The table below lists the gap between filled and empty levels, distance to the site's neighbours and maximum atomic spin moment of 6 zinc-doped crystals, all calculated with PBE in GPAW 26.7.0.

\begin{tabular}{lrrrrr}
\hline
crystal & crystal structure & defect & gap between filled and empty levels (eV) & mean distance to neighbours (Å) & max. spin moment of an atom (μB) \\
\hline
AlCo2O4 & Imma & Zn-doped, cell of 28 atoms & 0.43 & 1.97 & 2.39 \\
Al3InO6 & R3 & Zn-doped, cell of 40 atoms & 0.00 & 2.08 & 0.09 \\
Li4SiGeS6 & Cm & Zn-doped, cell of 36 atoms & 0.25 & 2.38 & 0.16 \\
GaInSeS & – & Zn-doped, sheet, cell of 36 atoms & 0.21 & 2.49 & 0.10 \\
GaInS3 & R3c & Zn-doped, cell of 30 atoms & 0.00 & 2.55 & 0.07 \\
NaMnAs & P4/nmm & Zn-doped, cell of 24 atoms & 0.34 & 2.59 & 3.55 \\
\hline
\end{tabular}

Splitting the table: 3 crystals contain indium, and their mean gap between filled and empty levels is 0.07 eV, against 0.34 eV for the remaining ones. As a rule, though with exceptions, the maximum atomic spin moment is larger where the gap between filled and empty levels is larger. Zn-doped AlCo2O4 and Zn-doped NaMnAs go against this. Zn-doped AlCo2O4 has the larger gap between filled and empty levels of the two (0.43 eV against 0.34 eV), yet its maximum atomic spin moment is smaller: 2.39 μB against 3.55 μB.